Data: mean nearest-neighbour distance and density of states near the Fermi level of films with (010) faces

Below are mean nearest-neighbour distance and density of states near the Fermi level for 7 films with (010) faces. The values were computed with PBE, using Quantum ESPRESSO 7.5.

```
crystal       crystal structure    film  mean nearest-neighbour distance (Å)  DOS within 0.2 eV of the Fermi level (states/eV per atom)
TiMo2(010)                 Fmmm   9.1 Å                               2.6865                                                        1.1
CaSb2(010)               P2_1/m   6.4 Å                               3.0919                                                        0.9
ZrTiSi2(010)             Pmc2_1  10.4 Å                               2.5250                                                        0.7
VSi(010)                   Amm2  10.5 Å                               2.4858                                                        0.7
Ta2AsP(010)                Imm2   8.5 Å                               2.5341                                                        0.7
ZrTiN2(010)                Pmmn   8.9 Å                               2.1267                                                        0.4
Ni2SiGe(010)             Pmc2_1  17.3 Å                               2.3089                                                        0.4
```

- In most cases, the larger the mean nearest-neighbour distance, the higher the density of states near the Fermi level.
- CaSb2(010) and TiMo2(010) depart from this. The mean nearest-neighbour distance of CaSb2(010) is larger (3.0919 Å against 2.6865 Å), but its density of states near the Fermi level is lower (0.9 states/eV per atom against 1.1 states/eV per atom).
- CaSb2(010) has the largest mean nearest-neighbour distance in the table (3.0919 Å), ZrTiN2(010) the smallest (2.1267 Å).